Minimum direct gap and surface energy for a set of films that contain oxygen

For 11 films that contain oxygen, we calculated minimum direct gap and surface energy with WC, using SIESTA 5.4.2. The results are given in the following table.

```
crystal         crystal structure    film  minimum direct gap (eV)  surface energy (J/m²)
CO2(001)                 P4_12_12   4.2 Å                     5.00                 −0.250
K2HBrO(100)                P2_1/m   6.3 Å                     3.80                  0.212
BaO(001)                rock salt  13.7 Å                     2.05                  0.533
Ba2SnO4(001)               I4/mmm   6.7 Å                     2.71                  0.640
YVO4(110)                I4_1/amd   7.5 Å                     2.68                  0.874
HfTiO4(100)                 I-4m2   5.9 Å                     2.77                  0.907
TiO2(100)                  rutile  11.6 Å                     2.03                  0.917
SnSiO4(010)                  Cmmm   9.7 Å                     1.06                  1.369
NbBO4(110)               I4_1/amd   8.7 Å                     2.61                  1.570
GeO2(0001)                 P3_121   5.6 Å                     1.87                  1.691
Y2Si3N4O3(100)            P-42_1m  11.5 Å                     1.65                  2.696
```

The minimum direct gap and the surface energy tend to move in opposite directions: a larger minimum direct gap usually comes with a lower surface energy. Not every pair follows the rule. For HfTiO4(100) the minimum direct gap is 2.77 eV and for BaO(001) it is 2.05 eV, yet the surface energy of HfTiO4(100) (0.907 J/m²) is higher than that of BaO(001) (0.533 J/m²). The largest minimum direct gap in the table belongs to CO2(001), at 5.00 eV, and the smallest to SnSiO4(010), at 1.06 eV.